## Crystals that contain magnesium: band gap, effective electron mass and effective hole mass

What follows is a table of 8 crystals that contain magnesium. The band gap, effective electron mass and effective hole mass given for each were calculated in FLEUR with PW91. All crystal structures were first relaxed with a different method, namely PBE, and then used in these calculations.

| crystal | structure | band gap (eV) | electron mass (mₑ) | hole mass (mₑ) |
|---|---|---|---|---|
| MgF2 | rutile | 6.9 | 0.53 | 3.141 |
| MgO | rock salt | 4.5 | 0.34 | 0.858 |
| Mg2SiGeO6 | R3 | 4.4 | 0.40 | 2.237 |
| MgH2 | rutile | 3.7 | 0.48 | 1.001 |
| MgTe | wurtzite | 2.4 | 0.17 | 0.458 |
| Mg3ZnSe4 | P-43m | 2.1 | 0.17 | 0.430 |
| MgZn3Se4 | P-43m | 1.4 | 0.11 | 0.279 |
| MgPbTeSe | R3m | 0.6 | 0.23 | 0.274 |

Crystals with a larger effective hole mass tend to have a larger effective electron mass as well, though the rule is not without exceptions. Compare MgTe with MgPbTeSe. The effective hole mass is 0.458 mₑ for MgTe and 0.274 mₑ for MgPbTeSe, so that of MgTe is larger. Even so, the effective electron mass of MgTe, 0.17 mₑ, is smaller than that of MgPbTeSe, 0.23 mₑ. The 3 crystals that contain selenium have a mean effective electron mass of 0.17 mₑ, the others one of 0.38 mₑ. Of all the crystals in the table, MgF2 has the largest effective electron mass, 0.53 mₑ, and MgZn3Se4 the smallest, 0.11 mₑ.